# Calculated longitudinal speed of sound and volume per atom for crystals of three elements

Listed are 8 crystals of three elements with their longitudinal speed of sound and volume per atom, all calculated with r2SCAN as implemented in the unnamed plane-wave code.

```
crystal	longitudinal speed of sound (km/s)	volume per atom (Å³)
YSc4N5 (Immm)	9.34	12.060
YNbO4 (P2/c)	6.78	12.217
ThAl8Pd4 (I4/mmm)	5.92	16.399
Ta4NiPt (I422)	4.83	16.538
TaAg3Pt (Cm)	4.05	16.723
CdAsP (I2_12_12_1)	4.00	23.863
Sn3PbSe4 (Pm-3m)	3.79	27.774
Hg3PbS4 (P-43m)	2.90	28.217
```

Sorted by longitudinal speed of sound, the crystals stand in exactly the reverse order of their ranking by volume per atom. Similar longitudinal speeds of sound (4.05 km/s for TaAg3Pt, 4.00 km/s for CdAsP) come here with clearly different volumes per atom, 16.723 Å³ and 23.863 Å³.